Each row gives defect formation energy, maximum shift of a host atom and outward shift of the neighbours for one of 14 point defects in crystals that contain carbon. The values come from PET-MAD-S 1.6 calculations in UPET.

| crystal | crystal structure | defect | defect formation energy (eV) | max. shift of a host atom (Å) | mean outward shift of neighbours (Å) |
|---|---|---|---|---|---|
| Si9GeC2 | Cm | C vacancy (site 1 of 2), cell of 23 atoms | 0.9 | 1.785 | −0.3 |
| SiGe2C | Cm | Ge vacancy (next to 4 Ge), cell of 31 atoms | 0.9 | 0.449 | −0.3 |
| Ta2Mo2CN3 | P3m1 | Mo vacancy (site 1 of 2), cell of 31 atoms | 1.0 | 0.216 | 0.1 |
| Ti8CN3 | P-4m2 | Ti vacancy (site 3 of 4), cell of 23 atoms | 4.4 | 0.165 | 0.0 |
| VAlC2 | P3m1 | Al-on-V antisite (5-fold site), cell of 32 atoms | 1.3 | 0.155 | 0.1 |
| Zr3CN2 | P-3m1 | Zr vacancy (site 3 of 3), cell of 35 atoms | 3.1 | 0.147 | 0.1 |
| ZrHf4C5 | R-3m | C vacancy (site 3 of 3), cell of 29 atoms | 1.3 | 0.126 | 0.1 |
| Na4CaCS | P-6m2 | C-on-S antisite, cell of 28 atoms | 8.4 | 0.116 | −0.1 |
| TiVRuC | P-3m1 | Ti vacancy, cell of 31 atoms | 5.2 | 0.092 | 0.0 |
| Ti2CN | R-3m | Ti vacancy (next to 6 C), cell of 31 atoms | 8.1 | 0.070 | 0.0 |
| Ti8C5 | R-3m | C vacancy (site 1 of 3), cell of 25 atoms | 0.7 | 0.068 | 0.1 |
| LaB5C | P4mm | La vacancy, cell of 55 atoms | 2.3 | 0.053 | 0.0 |
| MgZrCu2C2 | P4/mmm | Mg-on-Zr antisite, cell of 24 atoms | 2.6 | 0.033 | 0.0 |
| Zr3HfCN3 | Pmmm | N-on-C antisite, cell of 32 atoms | −1.5 | 0.024 | 0.0 |

The maximum shift of a host atom ranges from 0.024 Å for the N-on-C antisite in Zr3HfCN3 to 1.785 Å for the C vacancy in Si9GeC2. The outward shift of the neighbours does not follow the maximum shift of a host atom in any clear way in these data.

Defect energies are given for neutral defects. Atoms are exchanged with the pure elements.